### Calculated band gaps for crystals of space group R-3c that contain oxygen

In this experiment 13 crystals of space group R-3c that contain oxygen were calculated with SCAN in VASP, and their band gaps are set out below. Before these calculations, all structures were relaxed with r2SCAN. The mean atomic mass is not a calculated result. It follows directly from the chemical formula.

| crystal | band gap (eV) | mean atomic mass (u) |
|---|---|---|
| NiBiO3 | 0.0 | 63.1 |
| LuAsO3 | 0.3 | 59.6 |
| LaGaO3 | 4.3 | 51.3 |
| LuBO3 | 5.6 | 46.8 |
| CdGeO3 | 1.7 | 46.6 |
| ScInO3 | 2.5 | 41.6 |
| SrCO3 | 5.2 | 29.5 |
| GaBO3 | 4.9 | 25.7 |
| NiCO3 | 2.7 | 23.7 |
| CrBO3 | 2.7 | 22.2 |
| CaCO3 | 5.7 | 20.0 |
| AlBO3 | 6.8 | 17.2 |
| MgCO3 | 5.7 | 16.9 |

The band gap ranges from 0.0 eV for NiBiO3 to 6.8 eV for AlBO3. Sorting the table by mean atomic mass shows the band gap decreasing for the most part. An exception is LuBO3: its mean atomic mass is higher than that of NiCO3 (46.8 u against 23.7 u), yet its band gap is larger (5.6 eV against 2.7 eV).